PET-MAD-S 1.6 calculations with UPET were performed for 14 crystals that contain sodium, and the resulting transverse speed of sound, density, elastic constant C13 and minimum optical phonon frequency are given in the table.

| crystal | transverse speed of sound (km/s) | density (g/cm³) | C13 (GPa) | min. optical phonon at Γ (cm⁻¹) |
|---|---|---|---|---|
| NaBO2 (I-42d) | 5.41 | 3.2 | 109.5 | 174.45 |
| NaInW2O8 (I-4) | 1.73 | 7.3 | 65.8 | 76.13 |
| NaCu2SbS4 (I-42m) | 2.10 | 3.8 | 47.9 | 71.36 |
| NaInF4 (R-3m) | 2.48 | 4.7 | 40.7 | 117.13 |
| NaLiNb2O4 (P-3m1) | 4.07 | 5.7 | 39.5 | 71.57 |
| NaGaS2 (I-42d) | 1.92 | 2.9 | 32.3 | 87.98 |
| NaAgCl2 (P4/mmm) | 1.85 | 3.8 | 25.4 | 54.73 |
| NaBiSeS (R3m) | 2.09 | 5.6 | 23.2 | 72.80 |
| Na2Mg2CS (P4mm) | 3.60 | 2.1 | 22.1 | 68.95 |
| NaAgIBr (R3m) | 1.37 | 5.0 | 20.1 | 48.13 |
| NaIn2 (P6_3/mmc) | 1.92 | 5.3 | 18.6 | 53.12 |
| Na2CuSbI6 (P4/m) | 1.22 | 4.5 | 16.0 | -74.55 |
| NaAgICl (P4/mmm) | 1.65 | 4.6 | 14.2 | -57.10 |
| K2Na3I5 (I4/mmm) | 1.60 | 3.4 | 5.8 | 23.92 |

The transverse speeds of sound range from 1.22 km/s for Na2CuSbI6 to 5.41 km/s for NaBO2. Crystals with a higher transverse speed of sound tend to show a higher minimum optical phonon frequency as well. This tendency is not followed by Na2Mg2CS and NaGaS2. Although the transverse speed of sound of Na2Mg2CS is higher (3.60 km/s against 1.92 km/s), its minimum optical phonon frequency of 68.95 cm⁻¹ is lower than the 87.98 cm⁻¹ of NaGaS2.

Negative entries in the table denote imaginary phonon frequencies, which indicate that the structure is not stable in this form. It should be kept in mind that such calculations do not show whether every one of these crystals can be made. Some of them exist only on paper.